Crystals that contain silicon: electronic permittivity, minimum optical phonon frequency, static permittivity and band gap

For 7 crystals that contain silicon, Quantum ESPRESSO 7.5 calculations at the PBE+D3(BJ) level give the electronic permittivity, minimum optical phonon frequency, static permittivity and band gap shown below.

| crystal | structure | electronic relative permittivity | min. optical phonon at Γ (cm⁻¹) | static relative permittivity | band gap (eV) |
|---|---|---|---|---|---|
| SiS2 | CdI2 type | 7.1 | 235.1 | 11.7 | 1.335 |
| SiO2 | I4/mcm | 2.6 | 191.8 | 3.9 | 4.805 |
| SiSeS | P3m1 | 8.6 | 178.1 | 13.6 | 0.593 |
| SiGeN2 | R3m | 6.4 | 145.8 | 10.1 | 1.741 |
| SiPbN2 | R3m | 7.9 | 118.6 | 12.5 | 1.111 |
| SiSe2 | Ibam | 5.6 | 55.8 | 7.0 | 1.475 |
| SiS2 | P4_2/nmc | 5.4 | 46.6 | 7.8 | 1.520 |

Electronic permittivity and minimum optical phonon frequency are not clearly related in these data. Minimum optical phonon frequency ranges from 46.6 cm⁻¹ for SiS2 (P4_2/nmc) to 235.1 cm⁻¹ for SiS2 (CdI2 type).